## Table of transverse speed of sound and shear modulus for crystals of space group Fm-3m

Calculated values of the transverse speed of sound and shear modulus for 8 crystals of space group Fm-3m are collected in the table. The calculations used PET-OMAD-S in UPET.

| crystal | transverse speed of sound (km/s) | shear modulus (GPa) |
|---|---|---|
| Rb2NbSbO6 | 4.268 | 111.4 |
| Ba2ZrTiO6 | 3.976 | 98.9 |
| Sr6TiO8 | 3.695 | 64.5 |
| Sr6ZrO8 | 3.371 | 55.0 |
| Sr6HfO8 | 3.328 | 60.1 |
| Ca2ZnWO6 | 2.927 | 50.5 |
| Ta3Mo | 1.488 | 34.6 |
| K2SeBr6 | 1.343 | 6.9 |

A higher transverse speed of sound mostly goes with a higher shear modulus in this table. Sr6ZrO8 goes against this tendency. Its transverse speed of sound is higher than that of Sr6HfO8 (3.371 km/s against 3.328 km/s), yet its shear modulus, 55.0 GPa, is lower than the 60.1 GPa of Sr6HfO8. The transverse speed of sound ranges from 1.343 km/s for K2SeBr6 to 4.268 km/s for Rb2NbSbO6. The series Sr6TiO8 3.695 km/s, Sr6ZrO8 3.371 km/s, Sr6HfO8 3.328 km/s replaces one element by the next in its group, and each step lowers the transverse speed of sound. Calculations of this kind do not show whether all of these crystals can be made, and some of them exist only on paper.